# Calculated Young's modulus, volume per atom and bulk modulus for crystals of space group P2_1

For 19 crystals of space group P2_1, the Young's modulus, volume per atom and bulk modulus were calculated at the MACE-MPA-0 level using MACE. The results are collected in the following table.

```
crystal     Young's modulus (GPa)  volume per atom (Å³)  bulk modulus (GPa)
CoRuSiGe                      261                  12.8               187.8
Ru2SiGe                       247                  13.9               165.6
Mg2SiGeN4                     229                  11.5               154.8
ZrNbNO3                       213                  11.8               176.2
TaVO4                         212                  10.7               188.4
LuNbO4                        209                  12.0               179.4
CrFeSiGe                      206                  12.5               128.6
YTaO4                         198                  12.3               157.4
NbMnSi2                       184                  14.4               148.1
SiGeN2O                       166                  13.2                91.8
Al2GaAsN2                     143                  14.1               124.4
NiPdSiGe                      142                  14.3               135.7
CoIrGe2                       141                  13.9               123.1
PdPtSiGe                      136                  15.8               144.2
Ni2SiGe                       122                  12.1               156.5
CrAlFeSb                       98                  15.2                91.5
Ba2SiGeO6                      67                  17.3                51.1
Pd2TeSe3                       59                  21.6                62.2
Na5InSe2S2                     25                  25.8                22.2
```

The volume per atom ranges from 10.7 Å³ for TaVO4 to 25.8 Å³ for Na5InSe2S2. A larger volume per atom mostly goes with a lower bulk modulus in this table.

An exception: CoRuSiGe has a larger volume per atom than Mg2SiGeN4 (12.8 Å³ and 11.5 Å³), but the bulk modulus of CoRuSiGe, 187.8 GPa, is higher than that of Mg2SiGeN4, 154.8 GPa. The 3 crystals that contain palladium have a mean volume per atom of 17.2 Å³. The others have a mean of 14.0 Å³.